The values below are calculated, not measured. They give the density of states near the Fermi level and defect formation energy of 8 germanium vacancies, from PBEsol runs in the unnamed plane-wave code.

| crystal | crystal structure | defect | DOS within 0.4 eV of the Fermi level (states/eV per atom) | defect formation energy (eV) |
|---|---|---|---|---|
| Ti6SiGe2 | P-62m | Ge vacancy, cell of 53 atoms | 0.800 | 3.818 |
| HfTiSiGe | Pm | Ge vacancy (next to 3 Hf, 2 Si and 4 Ti), cell of 31 atoms | 0.496 | 2.466 |
| SiGeSn | P3m1 | Ge vacancy (next to 4 Si), cell of 23 atoms | 0.242 | 1.753 |
| Nb5Ge3B | P6_3/mcm | Ge vacancy, cell of 35 atoms | 0.498 | 3.275 |
| Si3GeC2 | Cmc2_1 | Ge vacancy, cell of 23 atoms | 0.152 | 0.883 |
| W5Si6Ge4 | Cm | Ge vacancy (site 1 of 4), cell of 29 atoms | 0.321 | 1.629 |
| SiGeSn2 | P3m1 | Ge vacancy (next to 4 Si), cell of 31 atoms | 0.235 | 1.506 |
| Si2Ge3Sn | P3m1 | Ge vacancy (next to 4 Si), cell of 23 atoms | 0.237 | 2.416 |

Of all crystals here, the Ge vacancy in Ti6SiGe2 has the highest density of states near the Fermi level. Its value is 0.800 states/eV per atom. The lowest density of states near the Fermi level belongs to the Ge vacancy in Si3GeC2, with 0.152 states/eV per atom. Crystals with a higher defect formation energy mostly have a higher density of states near the Fermi level as well. There are exceptions. The Ge vacancy in W5Si6Ge4 and the Ge vacancy in Si2Ge3Sn are a counterexample. With 2.416 eV against 1.629 eV, the Ge vacancy in Si2Ge3Sn has the higher defect formation energy. But its density of states near the Fermi level is lower: 0.237 states/eV per atom, against 0.321 states/eV per atom for the Ge vacancy in W5Si6Ge4. Of the crystals here, 3 contain tin. For them the mean density of states near the Fermi level is 0.238 states/eV per atom, against 0.453 states/eV per atom for the others.